So far, 8 crystals that contain potassium have been calculated with PBE+D3(BJ) in CP2K, and their effective hole mass, mean nearest-neighbour distance and minimum direct gap are listed in the table.

| crystal | structure | hole mass (mₑ) | mean nearest-neighbour distance (Å) | minimum direct gap (eV) |
|---|---|---|---|---|
| K2Te3 | Pnma | 1.3 | 3.1052 | 0.74 |
| K4AsF | R-3m | 1.4 | 2.8748 | 0.70 |
| K3TeF | Pm-3m | 0.7 | 2.8337 | 2.52 |
| K6IBrO2 | P4/mmm | 1.2 | 2.8234 | 0.98 |
| KNa2SbCl6 | P4/m | 0.5 | 2.7713 | 1.13 |
| KBiO2 | R-3m | 2.1 | 2.5377 | 1.67 |
| KIF2 | R-3m | 2.3 | 2.2652 | 2.51 |
| KLi7O4 | P-43m | 3.2 | 2.0606 | 4.26 |

Where the minimum direct gap is larger, the mean nearest-neighbour distance is usually smaller. For K3TeF and KNa2SbCl6, things go the other way: K3TeF leads in minimum direct gap with 2.52 eV against 1.13 eV, but its mean nearest-neighbour distance is larger, at 2.8337 Å compared with 2.7713 Å. For K3TeF and KIF2, the minimum direct gap is about the same (2.52 eV, 2.51 eV), while the mean nearest-neighbour distance differs clearly (2.8337 Å, 2.2652 Å).